### Calculated density, formation energy and density of states near the Fermi level of crystals of space group P6_3/mmc

I ran r2SCAN calculations in the unnamed code for 8 crystals of space group P6_3/mmc, and the table below gives the density, formation energy and density of states near the Fermi level that came out of them.

```
crystal  density (g/cm³)  formation energy (eV/atom)  DOS within 0.2 eV of the Fermi level (states/eV per atom)
NbMoN2               8.6                       -0.89                                                      0.274
TaSnS2               7.2                       -0.96                                                      0.301
V2AlN                5.2                       -0.89                                                      0.633
VRh3                11.1                       -0.42                                                      0.587
ReC2                12.0                        1.38                                                      0.386
ThHg2               13.5                       -0.37                                                      0.298
LaInGe               6.9                       -0.66                                                      0.311
Ti2AlN               4.3                       -1.30                                                      0.451
```

Of all the crystals in the table, ThHg2 has the highest density, at 13.5 g/cm³, while Ti2AlN has the lowest, at 4.3 g/cm³. The formation energy and the density broadly go together here, so that a higher formation energy usually comes with a higher density. Not every pair fits, though. V2AlN has a formation energy of -0.89 eV/atom and TaSnS2 one of -0.96 eV/atom, so V2AlN is the one with the higher formation energy, and still its density of 5.2 g/cm³ is lower than the 7.2 g/cm³ of TaSnS2. The 3 crystals that contain nitrogen have a mean density of 6.0 g/cm³, while the others average 10.1 g/cm³.